**Calculated values of outward shift of the neighbours, defect formation energy and maximum shift of a host atom for point defects in crystals that contain sulfur**

I computed the outward shift of the neighbours, defect formation energy and maximum shift of a host atom of 15 point defects in crystals that contain sulfur at the PET-MAD-S 1.6 level with UPET 0.3.1, and the table below summarizes the values.

| crystal | crystal structure | defect | mean outward shift of neighbours (Å) | defect formation energy (eV) | max. shift of a host atom (Å) |
|---|---|---|---|---|---|
| TaSn2SeS5 | – | Sn-on-S antisite (site 3 of 3), sheet, cell of 36 atoms | 0.601 | 1.909 | 1.01 |
| LiSbS3 | R3c | S vacancy, cell of 29 atoms | 0.161 | -0.312 | 0.47 |
| Cd2SeS | P3m1 | Se-on-S antisite, cell of 36 atoms | 0.082 | 0.117 | 0.09 |
| Mg2Zn2SeS3 | P3m1 | Mg-on-Zn antisite (next to 1 S and 3 Se), cell of 32 atoms | 0.070 | -1.094 | 0.11 |
| Mg3CdTeS3 | P3m1 | Cd-on-Mg antisite (next to 1 S and 3 Te), cell of 32 atoms | 0.060 | 1.259 | 0.07 |
| ThSiS | I4/mmm | Th vacancy, cell of 29 atoms | 0.036 | 4.697 | 0.14 |
| Cu2ZnSnS4 | I-4 | S-on-Sn antisite, cell of 32 atoms | 0.019 | 3.159 | 0.25 |
| ZrHfGe2S2 | P4mm | Hf vacancy, cell of 23 atoms | 0.013 | 3.476 | 0.10 |
| HfSnS4 | Imma | Sn-on-Hf antisite, cell of 24 atoms | 0.011 | 3.888 | 0.02 |
| Lu2CdS4 | spinel | S-on-Cd antisite, cell of 28 atoms | 0.008 | 3.626 | 0.27 |
| Pb2TeS | R-3m | S vacancy, cell of 27 atoms | -0.013 | 2.473 | 0.10 |
| Zn2CdHgS4 | P3m1 | Hg vacancy, cell of 31 atoms | -0.213 | 2.445 | 0.25 |
| Cd4PbS5 | C2/m | S vacancy (next to 6 Cd), cell of 29 atoms | -0.294 | 3.340 | 0.56 |
| Zn2Cd2SeS3 | Pm | S vacancy (site 1 of 3), cell of 31 atoms | -0.312 | 2.423 | 0.66 |
| Zn3SeS2 | P3m1 | Se vacancy (site 1 of 2), cell of 35 atoms | -0.345 | 3.755 | 0.57 |

The Sn-on-S antisite in TaSn2SeS5 has the largest maximum shift of a host atom in the table, at 1.01 Å, while the smallest maximum shift of a host atom, 0.02 Å, belongs to the Sn-on-Hf antisite in HfSnS4. Within this set, the outward shift of the neighbours and the maximum shift of a host atom vary without any evident connection. The 5 crystals that contain selenium have a mean maximum shift of a host atom of 0.49 Å, compared with 0.22 Å for the others.

The defects are neutral, and their energies are for atoms exchanged with the pure elements.